# Calculated electron affinity, minimum direct gap and surface energy of films that contain hafnium

The table lists the electron affinity, minimum direct gap and surface energy of 9 films that contain hafnium, as calculated with r2SCAN in GPAW 26.7.0.

```
crystal	crystal structure	film	electron affinity (eV)	minimum direct gap (eV)	surface energy (J/m²)
HfTiS4(010)	Cmmm	16.8 Å	6.09	0.4	0.26
HfSiC2(11-20)	R3m	8.2 Å	2.88	1.1	1.62
HfC(0001)	P6_3/mmc	7.0 Å	3.14	1.1	1.75
HfSnS4(110)	Imma	5.2 Å	4.69	1.6	0.43
ZrHfSe4(010)	P2_1/m	4.0 Å	4.39	1.9	0.32
HfSnO4(110)	I4_1md	7.2 Å	5.11	2.9	1.51
Y2HfO5(001)	Cmcm	5.4 Å	1.15	3.3	1.51
MgHf2O5(001)	Cmcm	15.5 Å	1.42	4.4	1.92
HfO2(100)	rutile	12.0 Å	3.41	4.7	1.54
```

- The surface energy is mostly lower where the electron affinity is larger.
- This tendency is not followed by HfC(0001) and Y2HfO5(001). Although HfC(0001) has the larger electron affinity (3.14 eV against 1.15 eV), its surface energy is higher (1.75 J/m² against 1.51 J/m²).
- Averaged over the 4 crystals that contain oxygen, the surface energy is 1.62 J/m². For the other crystals the average is 0.88 J/m².